Calculated Fermi velocity and transverse speed of sound for crystals of space group I4/mmm

Using the unnamed code at the r2SCAN level, we computed the Fermi velocity and transverse speed of sound of 14 crystals of space group I4/mmm. The table collects these results. No calculation is behind the mean atomic mass. The formula of each crystal determines it.

```
crystal  mean Fermi velocity (×10⁵ m/s)  mean atomic mass (u)  transverse speed of sound (km/s)
TaNb2                             5.053                 122.3                               2.0
CoGe2                             5.381                  68.1                               2.1
NiCu2Pt                           3.594                  95.2                               2.1
TaW2                              7.883                 182.9                               2.6
ReGe2                             6.011                 110.5                               2.8
PtRhIr2                           4.547                 170.6                               2.9
TaGa3                             3.870                  97.5                               3.0
TaMo2                             8.148                 124.3                               3.0
NbMo2                             7.811                  94.9                               3.3
TiMo2                             4.854                  79.9                               3.3
CoSi2                             7.709                  38.4                               4.0
TaAl3                             3.377                  65.5                               4.1
Cr2Al                             2.993                  43.7                               4.4
TiAl3                             4.972                  32.2                               5.3
```

Of the crystals in the table, TiAl3 has the highest transverse speed of sound, 5.3 km/s, and TaNb2 has the lowest, 2.0 km/s. Compare the mean atomic mass with the transverse speed of sound: where the first is higher, the second is usually lower. A counterexample is found in TaMo2 and CoGe2: 124.3 u against 68.1 u in mean atomic mass, so TaMo2 has the higher mean atomic mass, but 3.0 km/s against 2.1 km/s in transverse speed of sound, so its transverse speed of sound is higher.